### Germanium-doped crystals: distance to the site's neighbours and change in volume per atom

11 germanium-doped crystals, each with its distance to the site's neighbours and change in volume per atom. The numbers come from my PBEsol calculations in VASP.

\begin{tabular}{lrrrr}
\hline
crystal & crystal structure & defect & mean distance to neighbours (Å) & change in volume (\%) \\
\hline
ScPO4 & I4\_1/amd & Ge-doped, cell of 36 atoms & 1.737 & 2.327 \\
AlGaCu2O4 & P-3m1 & Ge-doped, −1.2\% biaxial strain in the (0001) plane, cell of 32 atoms & 1.961 & 1.220 \\
CoSi2 & I4/mmm & Ge-doped, +1\% biaxial strain in the (001) plane, cell of 24 atoms & 2.341 & 0.610 \\
Al4PN3 & P3m1 & Ge-doped, cell of 32 atoms & 2.378 & -0.130 \\
GaAlP2 & R3m & Ge-doped, cell of 28 atoms & 2.420 & 1.028 \\
AlGa2InS6 & R3 & Ge-doped, cell of 30 atoms & 2.539 & 0.904 \\
GaInSbP & P3m1 & Ge-doped, cell of 36 atoms & 2.548 & -0.595 \\
AlIn3As4 & P-43m & Ge-doped, cell of 32 atoms & 2.558 & 0.131 \\
AlIr & CsCl type & Ge-doped, cell of 32 atoms & 2.582 & 0.480 \\
Ag & hcp & Ge-doped, cell of 36 atoms & 2.864 & -0.275 \\
Ti2AlN & P6\_3/mmc & Ge-doped, cell of 32 atoms & 2.870 & -0.553 \\
\hline
\end{tabular}

The distance to the site's neighbours ranges from 1.737 Å for Ge-doped ScPO4 to 2.870 Å for Ge-doped Ti2AlN. The change in volume per atom and the distance to the site's neighbours tend to move in opposite directions here.

Ge-doped GaAlP2 and Ge-doped CoSi2 go against this. Ge-doped GaAlP2 has the larger change in volume per atom (1.028 % against 0.610 %), yet its distance to the site's neighbours is larger: 2.420 Å against 2.341 Å. I also find Ge-doped AlGa2InS6 and Ge-doped Al4PN3 out of line. With 0.904 % for Ge-doped AlGa2InS6 and -0.130 % for Ge-doped Al4PN3, Ge-doped AlGa2InS6 has the larger change in volume per atom. Its distance to the site's neighbours, 2.539 Å, is still larger than that of Ge-doped Al4PN3, 2.378 Å.